## Entropy at 298 K, Grüneisen parameter and bulk modulus of crystals that contain lead

Entropy at 298 K, Grüneisen parameter and bulk modulus, calculated with PET-OMAD-S in UPET 0.3.1, for 8 crystals that contain lead. Values are below. Mean atomic mass here is a formula value, not an output of the runs.

| crystal | structure | mean atomic mass (u) | entropy at 298 K (J/(K·mol of atoms)) | Grüneisen parameter at 300 K | bulk modulus (GPa) |
|---|---|---|---|---|---|
| BaW2PbO8 | I-4 | 70.0 | 27 | 1.44 | 65.03 |
| Si3Pb | Fmm2 | 72.9 | 31 | 0.08 | 58.63 |
| Mg4SiPb | P4/mmm | 55.4 | 32 | 1.52 | 44.99 |
| Ba3PbF8 | Pm-3m | 64.3 | 35 | 1.81 | 58.74 |
| BaPb3F8 | Pm-3m | 75.9 | 38 | 2.88 | 75.05 |
| CaPb3S4 | Pm-3m | 98.7 | 41 | 1.94 | 54.27 |
| CaPb3Se4 | Pm-3m | 122.2 | 48 | 1.83 | 47.89 |
| CaPb3Te4 | Pm-3m | 146.5 | 52 | 2.10 | 41.86 |

Sorting by mean atomic mass roughly sorts by entropy at 298 K too. A higher mean atomic mass mostly goes with a higher entropy at 298 K. BaW2PbO8 and Mg4SiPb go against this. Mean atomic mass: 70.0 u for BaW2PbO8, 55.4 u for Mg4SiPb. Entropy at 298 K: 27 J/(K·mol of atoms) for BaW2PbO8, 32 J/(K·mol of atoms) for Mg4SiPb. So BaW2PbO8 has the higher mean atomic mass but the lower entropy at 298 K. Same for Si3Pb and Ba3PbF8. Si3Pb has the higher mean atomic mass, 72.9 u against 64.3 u. Its entropy at 298 K of 31 J/(K·mol of atoms) is still lower than the 35 J/(K·mol of atoms) of Ba3PbF8. For entropy at 298 K, CaPb3Te4 is at the top with 52 J/(K·mol of atoms) and BaW2PbO8 at the bottom with 27 J/(K·mol of atoms).